### Calculated density of states near the Fermi level and Fermi velocity of crystals of two elements

Using Quantum ESPRESSO 7.5, the density of states near the Fermi level and Fermi velocity of 12 crystals of two elements were calculated with vdW-DF-cx. The results are set out in the table below. The crystal structures had been relaxed beforehand with another method, r2SCAN. The mean atomic mass needs no calculation of this kind, since it follows from the formula alone.

```
crystal	structure	mean atomic mass (u)	DOS within 0.2 eV of the Fermi level (states/eV per atom)	mean Fermi velocity (×10⁵ m/s)
TiRu	CsCl type	74.5	0.3	6.690
Al2In	CdI2 type	56.3	0.4	13.000
YS	rock salt	60.5	0.5	8.674
CdTe	rock salt	120.0	0.5	5.649
NiCu3	Cmmm	62.3	0.5	5.483
ZnTe	rock salt	96.5	0.5	6.506
YS	zinc blende	60.5	0.5	5.403
HgTe	rock salt	164.1	0.6	8.106
NbPt	Pmma	144.0	0.8	4.239
NiRu3	Pmm2	90.5	1.0	3.510
La3Tl	Cu3Au type	155.3	1.4	2.771
NbPt	CsCl type	144.0	1.5	4.472
```

Of all the crystals listed, Al2In has the highest Fermi velocity (13.000 ×10⁵ m/s) and La3Tl the lowest (2.771 ×10⁵ m/s). On the whole, the Fermi velocity is lower where the density of states near the Fermi level is higher, though the tendency is not without exceptions. An exception is HgTe: its density of states near the Fermi level is higher than that of CdTe (0.6 states/eV per atom against 0.5 states/eV per atom), yet its Fermi velocity is higher (8.106 ×10⁵ m/s against 5.649 ×10⁵ m/s). In the series ZnTe 6.506 ×10⁵ m/s, CdTe 5.649 ×10⁵ m/s, HgTe 8.106 ×10⁵ m/s, only one element changes, moving down its group, but the Fermi velocity neither rises nor falls all the way.